This page collects calculated volumes per atom for 9 crystals of space group Pnnm. The calculations were carried out in VASP 6.6.1 at the r2SCAN level. Mean atomic masses are taken from the formulas and are not results of the calculations.

```
crystal  mean atomic mass (u)  volume per atom (Å³)
RuSb2                     115                  21.5
FeS2                       40                  13.5
PtSb2                     146                  23.8
WSi2                       80                  19.4
Zr2B                       64                  18.6
FeB4                       20                   7.1
RuAs2                      84                  16.9
SnO2                       50                  12.1
Al2O3                      20                  13.3
```

Among the listed crystals, the volume per atom is largest for PtSb2, at 23.8 Å³, and smallest for FeB4, at 7.1 Å³. Crystals with a higher mean atomic mass tend to have a larger volume per atom as well. RuAs2 and WSi2 go against this. Although the mean atomic mass of RuAs2 (84 u) is higher than that of WSi2 (80 u), a smaller volume per atom is obtained for RuAs2: 16.9 Å³ against 19.4 Å³.